The following table gives the distance to the site's neighbours, change in volume per atom and substitution energy of 8 point defects in crystals that contain germanium, as calculated in the unnamed plane-wave code with PBE.

| crystal | crystal structure | defect | mean distance to neighbours (Å) | change in volume (%) | substitution energy (eV) |
|---|---|---|---|---|---|
| WMoSi2Ge2 | Cmmm | Sb-doped, cell of 36 atoms | 2.7562 | 1.560 | 1.52 |
| Si3GeC2 | I-4m2 | B-doped, cell of 30 atoms | 1.9886 | 1.319 | -0.60 |
| SiGe11 | P3m1 | In-doped, cell of 48 atoms | 2.6013 | 1.160 | 0.61 |
| CaSiGe | R3m | Zn-doped, cell of 36 atoms | 2.5171 | 0.890 | 0.53 |
| Ga13Ge2 | R-3m | Cl-doped, cell of 30 atoms | 2.4278 | 0.683 | -1.04 |
| Si3Ge3N8 | Cc | Al-doped, cell of 28 atoms | 1.8596 | 0.250 | -1.22 |
| Nb3Ge | Pm-3n | W-doped, cell of 32 atoms | 2.9747 | -0.521 | 0.37 |
| YAuGe | P6_3mc | Hf-doped, cell of 24 atoms | 3.1941 | -1.544 | 1.79 |

The substitution energy and the distance to the site's neighbours mostly move in the same direction. A crystal with a higher substitution energy usually also has a larger distance to the site's neighbours. One exception: In-doped SiGe11 has a higher substitution energy than W-doped Nb3Ge (0.61 eV against 0.37 eV), while the distance to the site's neighbours of In-doped SiGe11 is smaller (2.6013 Å against 2.9747 Å).

Defect energies are for neutral defects, with atoms exchanged with the pure elements.